Distance to the site's neighbours and change in volume per atom computed for carbon-doped crystals

For this table I ran UPET 0.3.1 with PET-OMat-S on 12 carbon-doped crystals and took their distance to the site's neighbours and change in volume per atom from the output.

```
crystal    crystal structure                     defect  mean distance to neighbours (Å)  change in volume (%)
AlInAsP                 P3m1  C-doped, cell of 36 atoms                            2.157                 -3.12
Sc3InB                 Pm-3m  C-doped, cell of 35 atoms                            2.287                 -1.21
ScNbB4                  Pmmm  C-doped, cell of 24 atoms                            1.739                 -0.99
SiB3                    Imma  C-doped, cell of 32 atoms                            1.777                 -0.76
WB2                 P6_3/mmc  C-doped, cell of 48 atoms                            1.803                 -0.27
NiO                rock salt  C-doped, cell of 32 atoms                            2.086                 -0.25
ZrNbN2                 P-3m1  C-doped, cell of 32 atoms                            2.253                  0.20
ScAlN2                  P3m1  C-doped, cell of 36 atoms                            2.075                  0.69
YSc4N5                  C2/m  C-doped, cell of 30 atoms                            2.298                  0.70
AlGa4InN6                 Cm  C-doped, cell of 36 atoms                            1.981                  0.82
ScAl2InN4                R3m  C-doped, cell of 32 atoms                            2.192                  0.84
Si2GeN4                I-42d  C-doped, cell of 28 atoms                            1.853                  1.07
```

Of all the crystals here, C-doped YSc4N5 has the largest distance to the site's neighbours, 2.298 Å, and C-doped ScNbB4 the smallest distance to the site's neighbours, 1.739 Å. As far as I can tell, knowing the distance to the site's neighbours of a crystal in this set tells you little about its change in volume per atom. The 4 crystals that contain boron have a mean distance to the site's neighbours of 1.901 Å. For the others it is 2.112 Å. Although C-doped Sc3InB and C-doped YSc4N5 are about level in distance to the site's neighbours, at 2.287 Å and 2.298 Å, they are well apart in change in volume per atom, at -1.21 % and 0.70 %.